We calculate the band gap and volume per atom of 12 crystals that contain sulfur with WC, running Quantum ESPRESSO, and collect the results in this table. Unlike the other columns, the mean atomic mass follows from the formula rather than from the calculations.

```
crystal     structure  mean atomic mass (u)  band gap (eV)  volume per atom (Å³)
Hg3TeS2          P3m1                 132.2           0.00                 28.28
Cd3TeS2          P3m1                  88.2           0.00                 27.64
SnS2            I-42d                  60.9           1.69                 27.46
HgS       zinc blende                 116.3           0.00                 25.61
YAgTeS           Pmm2                  89.1           0.21                 24.63
Na2S         P6_3/mmc                  26.0           1.67                 20.27
Cd3HgS4         Pm-3m                  83.3           0.00                 19.98
LiZnInS2        I-4m2                  50.3           1.35                 19.66
ZrTiS4          P-4m2                  44.6           0.19                 18.88
SnSO            P2_13                  55.6           0.16                 15.70
Zr2SN2          P-3m1                  48.5           0.53                 14.30
CoPdSO            R3m                  53.4           0.00                 12.54
```

CoPdSO shows the smallest volume per atom (12.54 Å³), while Hg3TeS2 shows the largest (28.28 Å³). The mean atomic mass and the volume per atom tend to rise together: a higher mean atomic mass usually comes with a larger volume per atom. The tendency does not hold for SnSO and Na2S. Although SnSO has a higher mean atomic mass (55.6 u, against 26.0 u for Na2S), its volume per atom of 15.70 Å³ is smaller than the 20.27 Å³ of Na2S. The 3 crystals that contain tellurium have a mean volume per atom of 26.85 Å³. The others average 19.38 Å³.